## Calculated density of states near the Fermi level and lattice parameter a of crystals of space group R3m that contain sulfur

The table lists the calculated density of states near the Fermi level and lattice parameter a of 6 crystals of space group R3m that contain sulfur, obtained with r2SCAN+D3(BJ) in the unnamed code. The column of mean atomic mass comes from the formula, not from the calculations.

| crystal | DOS within 0.2 eV of the Fermi level (states/eV per atom) | a (Å) | mean atomic mass (u) |
|---|---|---|---|
| InBiTe2S | 0.17 | 4.1455 | 122.21 |
| TaTeS | 0.85 | 3.4959 | 113.54 |
| SnTeS | 0.62 | 3.5914 | 92.79 |
| NbTeS | 0.99 | 3.5082 | 84.19 |
| TaS2 | 0.75 | 3.3194 | 81.69 |
| NbS2 | 0.92 | 3.3326 | 52.34 |

In the table, the largest lattice parameter a belongs to InBiTe2S (4.1455 Å) and the smallest lattice parameter a to TaS2 (3.3194 Å). A higher mean atomic mass mostly goes with a larger lattice parameter a. TaTeS runs against this tendency: its mean atomic mass is higher than that of SnTeS (113.54 u vs. 92.79 u), but its lattice parameter a is smaller (3.4959 Å vs. 3.5914 Å).